Here we give the work function and density of states near the Fermi level for 17 films that contain calcium. These are calculated values, obtained with PBEsol in VASP 6.6.1.

\begin{tabular}{lrrrr}
\hline
crystal & crystal structure & film & work function (eV) & DOS within 0.2 eV of the Fermi level (states/eV per atom) \\
\hline
Ca3Co6As4P2(101) & – & 11 Å, P at the surface & 4.66 & 0.7 \\
CaHfZnIr(110) & F-43m & 7.0 Å & 3.61 & 0.6 \\
Ba2Ca3Al5Si5(11-20) & – & 10 Å, Ba at the surface & 3.17 & 0.5 \\
Ca3Co6Sb2As4(101) & – & 11 Å, Sb at the surface & 4.48 & 0.8 \\
CaFe2P2(100) & I4/mmm & 3.8 Å & 3.82 & 0.9 \\
Ca2Y2As2C(11-20) & P-6m2 & 6.2 Å & 3.55 & 0.6 \\
CaSb2(010) & Cmcm & 8.5 Å & 3.72 & 0.5 \\
Ca3ZnAg2(001) & – & 14 Å, Zn at the surface & 3.12 & 0.7 \\
Ca3Al5Cd2Si5(11-20) & – & 10 Å, Cd at the surface & 4.66 & 0.5 \\
CaNi2Si2(100) & I4/mmm & 5.9 Å & 3.91 & 0.5 \\
BaCa2Si6(11-20) & – & 12 Å, Ba at the surface & 3.03 & 0.3 \\
CaFe2AsP(100) & I4mm & 3.9 Å & 4.01 & 1.0 \\
CaCo2Si2(100) & I4/mmm & 7.7 Å & 4.14 & 0.6 \\
CaHg(110) & – & 10 Å, Hg at the surface & 3.28 & 0.8 \\
Ca2CuCl2O2(100) & I4/mmm & 9.6 Å & 4.57 & 0.2 \\
Ca5Zn4Co6Si10(100) & – & 10 Å, Zn at the surface & 4.19 & 0.6 \\
CaBi2(110) & Cmcm & 9.1 Å & 2.76 & 0.4 \\
\hline
\end{tabular}

If we split the table into crystals that contain cobalt and those that do not, the 4 in the first group have a mean work function of 4.37 eV and the rest a mean of 3.63 eV. No clear relation between density of states near the Fermi level and work function shows up in this table.